Calculated mean nearest-neighbour distance, formation energy and band gap for crystals that contain caesium

15 crystals that contain caesium with their mean nearest-neighbour distance, formation energy and band gap, calculated with PBE in VASP.

| crystal | mean nearest-neighbour distance (Å) | formation energy (eV/atom) | band gap (eV) |
|---|---|---|---|
| CsMn2B2 (I4/mmm) | 2.375 | 0.1840 | 0.0 |
| CsGeBr3 (I4/mcm) | 3.034 | -1.2033 | 0.8 |
| Cs2AuBiI6 (P4/mmm) | 3.247 | -0.8770 | 0.0 |
| Cs3K9Zn2Se8 (Cm) | 3.002 | -1.0629 | 1.7 |
| CsCoCl3 (P6_3/mmc) | 2.689 | -1.2198 | 0.0 |
| CsW2N6 (Fd-3m) | 2.148 | 0.5097 | 0.0 |
| Cs4InAgH8 (Cmmm) | 2.196 | 0.0506 | 0.0 |
| CsYCdTe3 (Cmcm) | 3.069 | -1.1055 | 1.6 |
| Cs2AlCuI6 (P4/mmm) | 3.056 | -0.9320 | 0.0 |
| Cs2Sn2I3Cl3 (Pmmm) | 3.157 | -1.2402 | 0.3 |
| CsPbF3 (Amm2) | 2.604 | -2.5340 | 3.1 |
| Cs2LiLaI6 (Fm-3m) | 3.293 | -1.6149 | 3.0 |
| Cs3Bi2Br9 (P-3m1) | 3.096 | -1.3592 | 2.6 |
| Cs4SnPI3 (P-6m2) | 3.495 | -1.0387 | 0.0 |
| CsHgF3 (cubic perovskite) | 2.530 | -1.9873 | 0.6 |

Formation energy ranges from -2.5340 eV/atom for CsPbF3 to 0.5097 eV/atom for CsW2N6. Mostly, a crystal with a higher formation energy has a smaller band gap. For Cs3K9Zn2Se8 the formation energy is higher than for Cs2Sn2I3Cl3 (-1.0629 eV/atom, -1.2402 eV/atom), but the band gap is larger (1.7 eV, 0.3 eV).

As is usual for PBE, the band gaps here are likely smaller than measured.